# Density of states near the Fermi level and density in crystals that contain gold

For 9 crystals that contain gold, the density of states near the Fermi level and density given below were calculated with PBE, using VASP. The column of mean atomic mass depends only on the formula of each crystal, not on the calculations.

```
crystal              DOS within 0.2 eV of the Fermi level (states/eV per atom)  density (g/cm³)  mean atomic mass (u)
CuAu3Sn4 (C2/m)                                                            0.3           10.326                 141.2
CoCu2AuSn4 (P3m1)                                                          0.4            9.063                 107.2
Ag2AuSn (Heusler)                                                          0.3           11.224                 132.9
InAgAuPd (P3m1)                                                            0.4           11.738                 131.5
AuIr (CsCl type)                                                           1.6           20.011                 194.6
La2GaAgAu4 (R-3m)                                                          0.5           11.294                 155.4
Au3Pd2Pt2Rh (P2/m)                                                         1.2           16.665                 162.1
Mn2CoAuSb2 (R3m)                                                           0.3            8.823                 101.5
ScAu2 (cubic Laves)                                                        1.5           12.284                 146.3
```

Of the crystals listed, AuIr has the highest density (20.011 g/cm³) and Mn2CoAuSb2 the lowest (8.823 g/cm³). In general, the density of states near the Fermi level is higher where the density is higher. Ag2AuSn and CoCu2AuSn4 are one exception. Ag2AuSn has the higher density of the two, 11.224 g/cm³ compared with 9.063 g/cm³, while its density of states near the Fermi level, 0.3 states/eV per atom, is lower than that of CoCu2AuSn4, 0.4 states/eV per atom. Among the crystals, the 3 that contain tin average 10.204 g/cm³ in density, against 13.469 g/cm³ for the remainder.